We calculated the net spin moments per atom of 6 crystals that contain lanthanum with AM05, using SIESTA 5.4.2. The results are summarized in the table. Before these calculations, all structures were relaxed with r2SCAN. Mean atomic masses are derived from the formulas and are not outputs of the calculations.

```
crystal     structure  net moment per atom (μB)  mean atomic mass (u)
LaTiAl2O6      P4/mmm                      0.10                    34
LaAl2FeO6      P4/mmm                      0.50                    34
Ca2LaRuO6         R-3                      0.30                    42
La3Al2FeO9       Cmmm                      0.28                    45
Sr2LaRuO6         R-3                      0.30                    51
Ba2LaRuO6         R-3                      0.30                    61
```

The mean atomic mass does not follow the net spin moment per atom in any clear way across this set. The largest net spin moment per atom in the table belongs to LaAl2FeO6, at 0.50 μB, and the smallest to LaTiAl2O6, at 0.10 μB.